## Results for films that contain tellurium: minimum direct gap, ionisation energy and electron affinity

The table below lists the minimum direct gap, ionisation energy and electron affinity of 9 films that contain tellurium, calculated with PBEsol+D3(BJ) in VASP 6.6.1. Before these calculations, all structures were relaxed with PBEsol.

| crystal | crystal structure | film | minimum direct gap (eV) | ionisation energy (eV) | electron affinity (eV) |
|---|---|---|---|---|---|
| Bi2TeO2(101) | – | 8 Å, Bi at the surface | 1.13 | 4.144 | 3.19 |
| HgCdTe2(11-20) | P3m1 | 9.2 Å | 1.17 | 5.210 | 4.04 |
| Sb4Te3Se3(010) | C2/m | 4.1 Å | 1.34 | 5.056 | 3.75 |
| LaBiTeO2(101) | – | 8 Å, La at the surface | 1.37 | 2.408 | 1.20 |
| CaTe(001) | rock salt | 9.4 Å | 1.65 | 4.643 | 2.99 |
| K4TeSe(11-20) | R-3m | 8.3 Å | 1.73 | 3.795 | 2.07 |
| Zn2TeS(11-20) | P3m1 | 6.1 Å | 2.21 | 5.635 | 3.53 |
| Na2Li2TeSe(11-20) | R3m | 4.7 Å | 2.47 | 4.397 | 2.02 |
| LiTeH(110) | Pmc2_1 | 3.7 Å | 3.22 | 5.290 | 2.11 |

- Crystals with a higher ionisation energy tend to have a larger electron affinity as well.
- The comparison of Zn2TeS(11-20) with HgCdTe2(11-20) departs from the trend: the ionisation energy is 5.635 eV for Zn2TeS(11-20) and 5.210 eV for HgCdTe2(11-20), but the electron affinity is 3.53 eV and 4.04 eV, so Zn2TeS(11-20) has the smaller value.
- Of all entries, Zn2TeS(11-20) shows the highest ionisation energy and LaBiTeO2(101) the lowest, with values of 5.635 eV and 2.408 eV.